This page collects calculated values of density, formation energy and volume per atom for 16 crystals of space group P3m1. All calculations were carried out in VASP 6.6.1 with r2SCAN+D3(BJ).

| crystal | density (g/cm³) | formation energy (eV/atom) | volume per atom (Å³) |
|---|---|---|---|
| Hf2TeSe3 | 7.5 | -1.224 | 26.51 |
| Ge11C | 5.4 | 0.232 | 20.95 |
| Pt4Te5S3 | 9.4 | -0.411 | 22.21 |
| Al2TeSe | 3.9 | -0.584 | 27.97 |
| Si5Ge4C3 | 3.8 | 0.744 | 16.80 |
| Pt5TeSe8S | 9.3 | -0.432 | 21.05 |
| Zr2SeS3 | 4.2 | -1.593 | 23.32 |
| NbMoTe2Se2 | 7.1 | -0.613 | 23.60 |
| Ga3In5Te8 | 5.5 | -0.417 | 33.79 |
| Ga5SbTe7Se2 | 6.3 | -0.241 | 26.63 |
| HgPbSe2 | 7.3 | -0.248 | 32.26 |
| In2As3P4N3 | 3.1 | 0.448 | 28.00 |
| Nb2Mo2SeS7 | 5.0 | -1.099 | 18.93 |
| In4Te2SeS | 5.4 | -0.542 | 31.74 |
| Hf2TeSeS2 | 7.0 | -1.368 | 24.80 |
| W2TeSe2S | 9.1 | -0.530 | 20.94 |

Among the crystals listed, Pt4Te5S3 has the highest density, at 9.4 g/cm³, while In2As3P4N3 has the lowest, at 3.1 g/cm³. Comparing the density with the formation energy across the table reveals no consistent pattern.